Table of mean nearest-neighbour distance and density of states near the Fermi level for crystals that contain arsenic

This table holds calculated mean nearest-neighbour distance and density of states near the Fermi level for 6 crystals that contain arsenic. The method is MS0, and the program is VASP. The mean atomic mass is read off the formula. It is not an output of the calculations.

```
crystal,structure,mean atomic mass (u),mean nearest-neighbour distance (Å),DOS within 0.2 eV of the Fermi level (states/eV per atom)
As2SeO2,I4/mmm,52.16,2.292,0.044
CaCuAs,P6_3/mmc,59.52,2.640,0.116
CsZn4Bi2As,P4/mmm,110.91,2.849,0.273
Ga2In2AsN3,R3m,60.75,2.060,0.069
CsZn4Sb2As,P4/mmm,89.11,2.819,0.128
Ga2In2Sb3As,R3m,101.16,2.661,0.058
```

Crystals with a higher density of states near the Fermi level mostly have a larger mean nearest-neighbour distance too. Compare CaCuAs and Ga2In2Sb3As. The density of states near the Fermi level of CaCuAs is higher, 0.116 states/eV per atom against 0.058 states/eV per atom, but its mean nearest-neighbour distance is smaller: 2.640 Å against 2.661 Å.